This table gives 6 sheets that contain platinum and their mean nearest-neighbour distance, ionisation energy and band gap. All values come from r2SCAN+rVV10 calculations run in VASP 6.6.1.

```
crystal                             form  mean nearest-neighbour distance (Å)  ionisation energy (eV)  band gap (eV)
PtTeSe                      single layer                                2.595                     5.6           0.65
PtSe2      parallel, Se over a deeper Se                                2.511                     5.3           0.68
PtSnSe4                     single layer                                2.551                     5.8           1.02
PtSnSe2S2                       3 layers                                2.468                     6.1           1.18
PtO2                        single layer                                2.035                     7.3           2.03
Pt2SnS6                     single layer                                2.409                     6.7           2.25
```

The ionisation energy ranges from 5.3 eV for PtSe2 to 7.3 eV for PtO2. Most crystals with a larger band gap also show a higher ionisation energy. PtSe2 and PtTeSe are an exception. PtSe2 has the larger band gap (0.68 eV against 0.65 eV). Yet its ionisation energy is lower, at 5.3 eV against 5.6 eV.